Crystals of four elements, calculated density of states near the Fermi level and formation energy

For 11 crystals of four elements, the density of states near the Fermi level and formation energy were calculated with PBEsol. The calculations were run in VASP 6.6.1, and the results are collected in the table.

```
crystal              DOS within 0.2 eV of the Fermi level (states/eV per atom)  formation energy (eV/atom)
CdRe6GeC2 (P4/mmm)                                                         0.9                       0.540
ZnCoPb2Se4 (P4/mmm)                                                        0.6                      −0.108
Mg2ZnCoO4 (P4mm)                                                           0.5                      −1.889
InNiPdSn (P3m1)                                                            0.5                      −0.008
NaZr2GaO6 (P4/mmm)                                                         0.5                      −2.245
Hg4TeSeS2 (Pmmm)                                                           0.5                      −0.035
PdPtTe2Se2 (P2/m)                                                          0.4                      −0.375
CuAuPd4Sn2 (Amm2)                                                          0.4                      −0.384
YScB2N4 (P4/mmm)                                                           0.3                       0.058
NaAg2BN2 (I4/mmm)                                                          0.2                       0.130
Ga3SbPN (Cm)                                                               0.1                      −0.160
```

When the formation energy and the density of states near the Fermi level are compared across the table, no consistent relation is found. A mean density of states near the Fermi level of 0.2 states/eV per atom is found for the 3 crystals that contain nitrogen, compared with 0.5 states/eV per atom for the rest.